For 11 crystals that contain platinum, the density, volume per atom and shortest interatomic distance were calculated with PBEsol using the unnamed plane-wave code. The results are given below. The mean atomic mass is derived from the formula of each crystal and is not a calculated quantity.

```
crystal             mean atomic mass (u)  density (g/cm³)  volume per atom (Å³)  shortest distance (Å)
SnPt3 (Cu3Au type)                 176.0            18.17                  16.1                  2.833
NiPt (P4/mmm)                      126.9            16.41                  12.8                  2.604
CoPt (P4/mmm)                      127.0            16.29                  12.9                  2.625
CuPt (R-3m)                        129.3            16.02                  13.4                  2.634
Hg4Pt (Im-3m)                      199.5            13.70                  24.2                  2.697
LaPt3Si (P4mm)                     150.4            13.66                  18.3                  2.307
AlPt (P2_13)                       111.0            12.78                  14.4                  2.596
PtSb2 (Pa-3)                       146.2            10.79                  22.5                  2.679
Sn2Pt (Fm-3m)                      144.2            10.68                  22.4                  2.795
Al3Pt2 (P-3m1)                      94.2             9.86                  15.9                  2.499
Sn4Pt (Ccce)                       134.0             9.48                  23.5                  2.788
```

At 24.2 Å³, the volume per atom of Hg4Pt is the largest in the set. That of NiPt, 12.8 Å³, is the smallest. Where the volume per atom is larger, the mean atomic mass is usually higher as well. Sn4Pt and SnPt3 run against this tendency: Sn4Pt has the larger volume per atom (23.5 Å³ against 16.1 Å³), yet its mean atomic mass is lower (134.0 u against 176.0 u). SnPt3 and Al3Pt2 have nearly the same volume per atom (16.1 Å³ and 15.9 Å³), but their mean atomic mass differs clearly: 176.0 u against 94.2 u.